**Crystals of space group P-6m2: calculated lattice parameter a, Young's modulus and bulk modulus**

Calculations with LDA in the unnamed code provided the lattice parameter a, Young's modulus and bulk modulus of the 8 crystals of space group P-6m2 listed here.

| crystal | a (Å) | Young's modulus (GPa) | bulk modulus (GPa) |
|---|---|---|---|
| WMo2C3 | 2.879 | 674.96 | 399.37 |
| HfWN2 | 2.900 | 537.54 | 338.81 |
| AlGaIn2O6 | 3.259 | 231.68 | 207.26 |
| Sc2CdSnO6 | 3.487 | 88.81 | 150.28 |
| BN | 2.489 | 239.20 | 143.25 |
| GaN | 3.174 | 125.48 | 104.62 |
| B2PN | 2.891 | 123.05 | 96.06 |
| Al3Cd | 2.894 | 66.47 | 78.97 |

In general, the Young's modulus is higher where the bulk modulus is higher. The tendency fails for Sc2CdSnO6 and GaN. Although Sc2CdSnO6 has the higher bulk modulus, 150.28 GPa against 104.62 GPa, its Young's modulus of 88.81 GPa is lower than the 125.48 GPa of GaN. WMo2C3 shows the highest Young's modulus in the table, 674.96 GPa, while Al3Cd shows the lowest, 66.47 GPa.